For 6 crystals of space group R-3c that contain oxygen, the table gives the formation energy, density, minimum optical phonon frequency and lattice parameter a as calculated with LDA in CP2K.

```
crystal  formation energy (eV/atom)  density (g/cm³)  min. optical phonon at Γ (cm⁻¹)   a (Å)
In2O3                        −1.805            7.339                           126.54  5.4951
InBO3                        −2.300            5.594                           152.51  4.8297
GaBO3                        −2.416            5.050                           221.74  4.5626
Al2O3                        −3.393            4.077                           308.18  4.7264
YAlO3                        −3.709            5.598                            26.22  5.2035
Y2O3                         −3.889            5.425                           160.30  5.7072
```

As a tendency, crystals whose minimum optical phonon frequency is higher have a lower density. The tendency does not hold for In2O3 and YAlO3: the minimum optical phonon frequency of In2O3 is higher (126.54 cm⁻¹ against 26.22 cm⁻¹), but its density, 7.339 g/cm³, is higher than that of YAlO3, 5.598 g/cm³. The density ranges from 4.077 g/cm³ for Al2O3 to 7.339 g/cm³ for In2O3.